### Exercise: minimum optical phonon frequency and longitudinal speed of sound for a set of crystals with the half-Heusler structure

In the table, 8 crystals with the half-Heusler structure appear with their minimum optical phonon frequency and longitudinal speed of sound. Each value was calculated with PET-MAD-S 1.6+D3(BJ) in UPET.

```
crystal  min. optical phonon at Γ (cm⁻¹)  longitudinal speed of sound (km/s)
LiHgP                              153.3                                3.83
HfPtGe                             170.8                                4.26
TaRuBi                             147.3                                4.42
ZrPtGe                             184.0                                4.66
HfPtSi                             187.9                                4.73
TaRuAs                             187.9                                5.06
TaRuP                              234.5                                5.64
HfNF                               232.4                                5.70
```

At one end of the range stood TaRuP, with a minimum optical phonon frequency of 234.5 cm⁻¹, the highest minimum optical phonon frequency in the table. At the other end stood TaRuBi, with 147.3 cm⁻¹. When the crystals were compared by longitudinal speed of sound and by minimum optical phonon frequency, a higher longitudinal speed of sound was mostly matched by a higher minimum optical phonon frequency. For TaRuBi compared with LiHgP, the tendency was reversed. The longitudinal speed of sound was 4.42 km/s against 3.83 km/s, while the minimum optical phonon frequency was 147.3 cm⁻¹ against 153.3 cm⁻¹, so TaRuBi had the higher longitudinal speed of sound and still the lower minimum optical phonon frequency.